Crystals that contain oxygen compared by formation energy, density and volume per atom

PBE+D3(BJ) calculations in GPAW gave the formation energy, density and volume per atom listed here for 10 crystals that contain oxygen.

| crystal | formation energy (eV/atom) | density (g/cm³) | volume per atom (Å³) |
|---|---|---|---|
| WMoC2O2 (Cm) | -0.22 | 8.6 | 10.9 |
| Sb3As5O12 (P1) | -1.21 | 4.7 | 16.4 |
| TiSb2H2O6 (P-3m1) | -1.21 | 4.1 | 14.5 |
| K2Sn2O3 (R-3m) | -1.52 | 4.1 | 21.2 |
| SnO2 (P6_3mc) | -1.57 | 6.3 | 13.2 |
| SbPO4 (P2_1/m) | -1.86 | 4.4 | 13.7 |
| AlBiO3 (cubic perovskite) | -2.08 | 8.8 | 10.7 |
| ZrMo2O8 (P-3m1) | -2.38 | 3.9 | 16.0 |
| Nb2O5 (P2_1/m) | -2.63 | 4.9 | 12.8 |
| Nb2O5 (C2/c) | -2.68 | 5.2 | 12.0 |

- Where the volume per atom is larger, the density tends to be lower.
- Compare Sb3As5O12 and TiSb2H2O6: the volume per atom is 16.4 Å³ against 14.5 Å³, so larger for Sb3As5O12, but the density of Sb3As5O12, 4.7 g/cm³, is higher than the 4.1 g/cm³ of TiSb2H2O6.
- Although Sb3As5O12 has the larger volume per atom, its mean atomic mass of 46.6 u, against 35.4 u for TiSb2H2O6, makes it the denser of the two.
- The density is highest for AlBiO3, at 8.8 g/cm³, and lowest for ZrMo2O8, at 3.9 g/cm³.